**Crystals of space group Pnnm: Poisson's ratio, lattice parameter c, volume per atom and minimum optical phonon frequency**

Listed below are 9 crystals of space group Pnnm with their Poisson's ratio, lattice parameter c, volume per atom and minimum optical phonon frequency, as obtained from PET-MAD-S 1.6 calculations in UPET.

```
crystal  Poisson's ratio  c (Å)  volume per atom (Å³)  min. optical phonon at Γ (cm⁻¹)
OsSe2               0.24  3.802                 18.58                           119.00
Zn2C                0.28  3.322                 12.36                            83.09
FeSe2               0.19  3.594                 16.54                           146.91
TaMoN2              0.24  2.893                 10.42                          -185.56
NbMoN2              0.23  2.894                 10.42                          -206.54
VMoN2               0.23  2.808                  9.39                          -225.83
RuAs2               0.18  3.004                 16.92                           130.33
HfMoN2              0.26  3.013                 11.00                            69.16
ZrMoN2              0.27  3.033                 11.22                            63.41
```

The volume per atom and the minimum optical phonon frequency largely increase together: the higher the minimum optical phonon frequency, the larger the volume per atom in most cases. An exception to this tendency is FeSe2: its minimum optical phonon frequency is higher than that of OsSe2 (146.91 cm⁻¹ against 119.00 cm⁻¹), yet its volume per atom is smaller (16.54 Å³ against 18.58 Å³). The highest minimum optical phonon frequency in the table is found for FeSe2 (146.91 cm⁻¹), the lowest for VMoN2 (-225.83 cm⁻¹). When one element is exchanged for the next heavier member of its group, as in VMoN2 -225.83 cm⁻¹, NbMoN2 -206.54 cm⁻¹, TaMoN2 -185.56 cm⁻¹, the minimum optical phonon frequency rises each time. Of the crystals listed, 5 contain molybdenum. Their mean minimum optical phonon frequency is -97.07 cm⁻¹, against 119.83 cm⁻¹ for the remaining entries. It should be understood that a negative frequency in the table represents an imaginary one. Such a mode shows that the structure, as given, is not stable.